Calculated surface energy and density of states near the Fermi level for films with (0001) faces

We calculated the surface energy and density of states near the Fermi level of 10 films with (0001) faces with PBEsol, using SIESTA. The results are listed below.

| crystal | crystal structure | film | surface energy (J/m²) | DOS within 0.2 eV of the Fermi level (states/eV per atom) |
|---|---|---|---|---|
| Ti(0001) | hcp | 13.7 Å | 2.3 | 1.4 |
| GaRu3(0001) | P6_3/mmc | 10.8 Å | 2.0 | 1.3 |
| TiCoO3(0001) | R-3 | 13.8 Å | 1.1 | 0.7 |
| Mo2As2O(0001) | R-3m | 18.9 Å | 0.8 | 0.8 |
| Co3Ru(0001) | P6_3/mmc | 4.0 Å | 2.8 | 1.5 |
| ZnAlGa(0001) | R-3m | 13.8 Å | 0.8 | 0.3 |
| Cd(0001) | hcp | 22.6 Å | 0.5 | 0.2 |
| Ti3Ag(0001) | P6_3/mmc | 7.2 Å | 2.0 | 1.8 |
| Zr(0001) | hcp | 15.5 Å | 1.9 | 1.3 |
| Mg3Sn(0001) | P6_3/mmc | 5.2 Å | 0.7 | 0.5 |

Compared pair by pair, the crystal whose surface energy is higher usually has the higher density of states near the Fermi level too. Ti(0001) and Ti3Ag(0001) run counter to this tendency. The surface energy of Ti(0001) (2.3 J/m²) exceeds that of Ti3Ag(0001) (2.0 J/m²), whereas the density of states near the Fermi level of Ti(0001) (1.4 states/eV per atom) is lower than that of Ti3Ag(0001) (1.8 states/eV per atom). Of all entries, Ti3Ag(0001) has the highest density of states near the Fermi level (1.8 states/eV per atom) and Cd(0001) the lowest density of states near the Fermi level (0.2 states/eV per atom).